## Computed band gap and effective electron mass for crystals of space group R3m

The table below lists the band gap and effective electron mass of 9 crystals of space group R3m, all calculated with r2SCAN in GPAW 26.7.0. The calculations started from structures already relaxed with PBEsol.

```
crystal     band gap (eV)  electron mass (mₑ)
Cu3TeS3Cl            0.89                0.65
GaIn3P4              0.94                0.11
MnZnS2               1.01                1.30
K3Li3AsP             1.57                0.23
Rb2TeI3Cl3           2.03                0.46
ScGaO3               2.61                0.30
ScGaN2               2.67                0.23
AlInO3               2.94                0.29
Ca3AsPO8             5.27                0.53
```

Of the crystals in the table, MnZnS2 had the largest effective electron mass (1.30 mₑ) and GaIn3P4 the smallest effective electron mass (0.11 mₑ). Comparing the band gap with the effective electron mass gave no clear pattern for this set. For the 3 crystals that contain gallium, the mean effective electron mass came to 0.21 mₑ. For the remaining crystals it came to 0.58 mₑ.